**Calculated mean nearest-neighbour distance, electron affinity and minimum direct gap for films with (010) faces that contain oxygen**

I used GPAW with PBE to calculate the mean nearest-neighbour distance, electron affinity and minimum direct gap of the 14 films with (010) faces that contain oxygen in this table.

| crystal | crystal structure | film | mean nearest-neighbour distance (Å) | electron affinity (eV) | minimum direct gap (eV) |
|---|---|---|---|---|---|
| HfGeO4(010) | Cmmm | 10.0 Å | 1.963 | 6.237 | 0.781 |
| Zn2CdO3(010) | Imm2 | 20.4 Å | 2.008 | 5.550 | 0.501 |
| NbAlO4(010) | Cmmm | 13.2 Å | 1.916 | 5.370 | 1.678 |
| Cd2SnO4(010) | Pbam | 5.1 Å | 2.106 | 4.727 | 0.909 |
| Ta2O5(010) | Cmmm | 19.7 Å | 1.947 | 4.642 | 1.956 |
| SiO2(010) | Pna2_1 | 10.7 Å | 1.612 | 4.337 | 3.753 |
| MgZn2O3(010) | Imm2 | 4.9 Å | 1.901 | 4.007 | 2.195 |
| ZrTiO4(010) | P2_12_12 | 12.8 Å | 1.919 | 3.899 | 2.744 |
| ZrGeO4(010) | P2_1/m | 3.7 Å | 1.830 | 3.853 | 3.787 |
| Si2N2O(010) | Cmc2_1 | 5.5 Å | 1.649 | 3.803 | 2.712 |
| YTaO4(010) | C2/c | 5.5 Å | 1.923 | 3.008 | 4.058 |
| Mg4CdO5(010) | Immm | 6.6 Å | 2.147 | 2.867 | 2.169 |
| ZrTiPb2O6(010) | Amm2 | 12.0 Å | 2.026 | 2.866 | 2.518 |
| NaAlO2(010) | Pna2_1 | 10.6 Å | 1.887 | 2.623 | 3.079 |

As a rule in this table, a larger electron affinity goes together with a smaller minimum direct gap. SiO2(010) and Mg4CdO5(010) go against this. SiO2(010) has the larger electron affinity of the two, 4.337 eV compared with 2.867 eV, but its minimum direct gap, 3.753 eV, is larger than the 2.169 eV of Mg4CdO5(010).